For 20 films with (110) faces, the work function and density of states near the Fermi level were calculated with PBE, using VASP 6.6.1, and are collected in the table. The crystal structures had been relaxed beforehand with PBEsol.

```
crystal        crystal structure                     film  work function (eV)  DOS within 0.2 eV of the Fermi level (states/eV per atom)
ZrTiN2(110)               P4/mmm                    4.4 Å                2.54                                                      0.555
Ti2N(110)               I4_1/amd                    5.8 Å                3.27                                                      1.008
NaPb(110)                 P4/mmm                    4.8 Å                3.28                                                      0.757
LiZn(110)              CsCl type                   12.9 Å                3.33                                                      0.402
LiCdAg2(110)                   –   9 Å, Cd at the surface                3.71                                                      0.388
TiTaC2(110)               P4/mmm                    8.8 Å                3.78                                                      0.244
LuAlNiRe(110)              F-43m                    6.7 Å                3.82                                                      0.984
NbC(110)             zinc blende                    5.1 Å                3.88                                                      0.577
In(110)                      bcc                   15.8 Å                3.90                                                      0.517
WGe2(110)                 I4/mmm                   11.7 Å                4.34                                                      0.610
Al4Pt(110)                  I4/m                    4.4 Å                4.47                                                      0.568
Al3NiRu(110)                I4mm                    8.6 Å                4.58                                                      0.442
ZnCu2Hg(110)                Pmmm                    6.4 Å                4.62                                                      0.268
CoNiSi2(110)              P4/mmm                    9.8 Å                4.74                                                      0.575
AlNi(110)                      –  12 Å, Al at the surface                4.76                                                      0.475
Al2CoRu(110)              P4/mmm                    8.2 Å                4.77                                                      0.926
CoNiSiGe(110)               Pmm2                    4.4 Å                4.78                                                      0.842
Al2NiRu(110)                   –  10 Å, Al at the surface                4.80                                                      0.521
AlCo(110)              CsCl type                   12.0 Å                4.86                                                      0.510
FeCo(110)                      –   8 Å, Co at the surface                4.88                                                      0.687
```

No consistent tendency links the work function to the density of states near the Fermi level among the listed crystals. The crystals In(110) and AlCo(110) have nearly the same density of states near the Fermi level (0.517 states/eV per atom and 0.510 states/eV per atom) but clearly different values of work function (3.90 eV and 4.86 eV). Among the listed crystals, 3 contain titanium. Their mean work function is 3.20 eV, compared with 4.32 eV for the rest. The largest work function in the table is found for FeCo(110) (4.88 eV), the smallest for ZrTiN2(110) (2.54 eV).